# Crystals that contain chlorine: net spin moment per atom and band gap

This table gives the net spin moment per atom and band gap of 10 crystals that contain chlorine as calculated with optB88-vdW in SIESTA.

\begin{tabular}{lrr}
\hline
crystal & net moment per atom (μB) & band gap (eV) \\
\hline
CoCl2 (fluorite) & 1.0 & 0.6 \\
FeCl2 (R-3m) & 1.3 & 0.0 \\
RbNiCl3 (P6\_3/mmc) & 0.4 & 0.9 \\
TiGaCl6 (R3) & 0.1 & 0.3 \\
Rb2ZnNiCl6 (P-3m1) & 0.2 & 1.2 \\
FeCl2 (Pnn2) & 0.0 & 0.0 \\
MnCl2 (C2/m) & 0.0 & 1.9 \\
CuCl2 (R-3m) & 0.3 & 0.0 \\
ZrTiCl6 (P-31m) & 0.1 & 0.0 \\
MnPbCl6 (Pmma) & 0.5 & 0.0 \\
\hline
\end{tabular}

The net spin moment per atom and the band gap show no clear relation in this table.